Crystals of space group P2/m and their density of states near the Fermi level, density and volume per atom

The density of states near the Fermi level, density and volume per atom of 12 crystals of space group P2/m were calculated with LDA in CP2K, and the results are collected in the following table. The mean atomic mass listed in the table is obtained from the formula and does not depend on the calculations.

```
crystal    DOS within 0.2 eV of the Fermi level (states/eV per atom)  density (g/cm³)  mean atomic mass (u)  volume per atom (Å³)
TiMoS4                                                          0.52             4.34                  45.3                 17.34
Ti4Si3Ge                                                        0.49             5.08                  43.5                 14.22
TiSnSe2S2                                                       0.26             5.09                  64.8                 21.13
TiSnSe4                                                         0.30             5.87                  80.4                 22.74
ZrSnSe4                                                         0.25             5.95                  87.6                 24.45
VSbSe4                                                          0.49             6.13                  81.4                 22.04
Al3Ni2Ag                                                        0.30             6.61                  51.0                 12.82
MoSnSe4                                                         0.53             6.62                  88.4                 22.19
Al3Co2Ag                                                        0.53             6.71                  51.1                 12.65
InSbTe3                                                         0.31             6.78                 123.9                 30.36
AlAg                                                            0.32             7.09                  67.4                 15.79
Fe5Co2Ni3                                                       0.88             9.04                  57.3                 10.52
```

Mean atomic mass and volume per atom are positively correlated in this set: crystals whose mean atomic mass is higher mostly have a larger volume per atom. Compared with TiMoS4, Fe5Co2Ni3 combines a higher mean atomic mass (57.3 u versus 45.3 u) with a smaller volume per atom (10.52 Å³ versus 17.34 Å³), contrary to the tendency stated above. Averaged over the 3 crystals that contain aluminium, the volume per atom is 13.75 Å³. For the remaining crystals the mean is 20.55 Å³.